### Table of maximum shift of a host atom and outward shift of the neighbours: point defects in crystals that contain iron

For this table we calculated the maximum shift of a host atom and outward shift of the neighbours of 9 point defects in crystals that contain iron, using EAM as implemented in LAMMPS.

<table>
<tr><th>crystal</th><th>crystal structure</th><th>defect</th><th>max. shift of a host atom (Å)</th><th>mean outward shift of neighbours (Å)</th></tr>
<tr><td>Fe2Ni</td><td>I4/mmm</td><td>Ni vacancy, −0.5% biaxial strain in the (001) plane, cell of 26 atoms</td><td>0.04</td><td>-0.02</td></tr>
<tr><td>Fe3Pt</td><td>Cu3Au type</td><td>Fe vacancy (site 1 of 2), cell of 31 atoms</td><td>0.17</td><td>-0.03</td></tr>
<tr><td>Fe7Co6Ni</td><td>P2/m</td><td>Co-on-Fe antisite (site 3 of 4), cell of 28 atoms</td><td>0.01</td><td>0.00</td></tr>
<tr><td>ZrFe2</td><td>cubic Laves</td><td>Fe-on-Zr antisite, cell of 24 atoms</td><td>0.07</td><td>-0.03</td></tr>
<tr><td>Fe7Co</td><td>Im-3m</td><td>Fe-on-Co antisite, cell of 32 atoms</td><td>0.00</td><td>0.00</td></tr>
<tr><td>FeNi</td><td>R-3m</td><td>Ni vacancy, cell of 31 atoms</td><td>0.02</td><td>-0.02</td></tr>
<tr><td>Fe3CoNi8</td><td>Cmmm</td><td>Ni vacancy (site 2 of 3), cell of 23 atoms</td><td>0.05</td><td>-0.03</td></tr>
<tr><td>FeCo2Pt</td><td>Pmmm</td><td>Fe-on-Pt antisite, cell of 32 atoms</td><td>0.04</td><td>-0.03</td></tr>
<tr><td>FePd</td><td>P4/mmm</td><td>Pd-on-Fe antisite, +1.2% biaxial strain in the (001) plane, cell of 32 atoms</td><td>0.03</td><td>0.03</td></tr>
</table>

The maximum shift of a host atom spans from 0.00 Å for the Fe-on-Co antisite in Fe7Co up to 0.17 Å for the Fe vacancy in Fe3Pt. Crystals with a larger maximum shift of a host atom tend to have a smaller outward shift of the neighbours, though not in every case. One exception is the Pd-on-Fe antisite in FePd. Its maximum shift of a host atom is larger than that of the Co-on-Fe antisite in Fe7Co6Ni (0.03 Å against 0.01 Å), yet its outward shift of the neighbours is larger (0.03 Å against 0.00 Å).